### Minimum direct gap and minimum optical phonon frequency of crystals that contain tin: calculated values

Each row of the table is one of 8 crystals that contain tin. The columns give minimum direct gap and minimum optical phonon frequency, calculated with PBEsol and the program VASP.

| crystal | minimum direct gap (eV) | min. optical phonon at Γ (cm⁻¹) |
|---|---|---|
| TiSn2O6 (C2) | 3.0 | 137.0 |
| Si5Ge6Sn (C2) | 0.5 | 70.6 |
| SnSiO4 (C222_1) | 3.0 | 62.1 |
| ZrHfGeSnO8 (I-4) | 3.5 | 45.0 |
| Cs4SnS4 (P-43m) | 2.3 | 29.8 |
| Rb2SnI4BrCl (I4mm) | 0.2 | −30.1 |
| Si3SnO8 (P3) | 3.4 | −60.1 |
| TaSn2BiO6 (Fm-3m) | 0.5 | −232.7 |

Look at the column for the minimum optical phonon frequency. Its largest entry, 137.0 cm⁻¹, is that of TiSn2O6. Its smallest entry, −232.7 cm⁻¹, is that of TaSn2BiO6. Plotting the minimum direct gap against the minimum optical phonon frequency would give a scattered picture. In this table the two show no clear connection. Look at the signs of the phonon frequencies in the table. A negative value marks an imaginary frequency. Such a frequency tells us that this form of the structure is not stable.